Values of maximum shift of a host atom and gap between filled and empty levels for 8 oxygen interstitials in crystals that contain silicon. They were calculated in GPAW with PBE.

\begin{tabular}{lrrrr}
\hline
crystal & crystal structure & defect & max. shift of a host atom (Å) & gap between filled and empty levels (eV) \\
\hline
SiO2 & I-4 & O interstitial, cell of 37 atoms & 1.07 & 4.49 \\
SiGe3O8 & Cmmm & O interstitial, cell of 25 atoms & 0.68 & 1.83 \\
SiC & P6\_3mc & O interstitial, −0.75\% biaxial strain in the (0001) plane, cell of 33 atoms & 0.47 & 1.62 \\
SiGe5N8 & R-3m & O interstitial, cell of 29 atoms & 0.63 & 1.26 \\
SiGe & Pm & O interstitial, cell of 33 atoms & 0.54 & 0.34 \\
SiGe2Sn & P-4m2 & O interstitial, cell of 33 atoms & 0.58 & 0.02 \\
Si & Ia-3 & O interstitial, cell of 33 atoms & 0.41 & 0.00 \\
SiGe2 & P3m1 & O interstitial, cell of 37 atoms & 0.53 & 0.00 \\
\hline
\end{tabular}

The 5 crystals that contain germanium have a mean gap between filled and empty levels of 0.69 eV. The others have a mean gap between filled and empty levels of 2.04 eV. The gap between filled and empty levels follows the maximum shift of a host atom in most cases. A larger maximum shift of a host atom tends to mean a larger gap between filled and empty levels. An example that breaks the trend is the O interstitial in SiGe2Sn, whose maximum shift of a host atom of 0.58 Å is larger than the 0.47 Å of the O interstitial in SiC, but whose gap between filled and empty levels of 0.02 eV is smaller than the 1.62 eV of the O interstitial in SiC.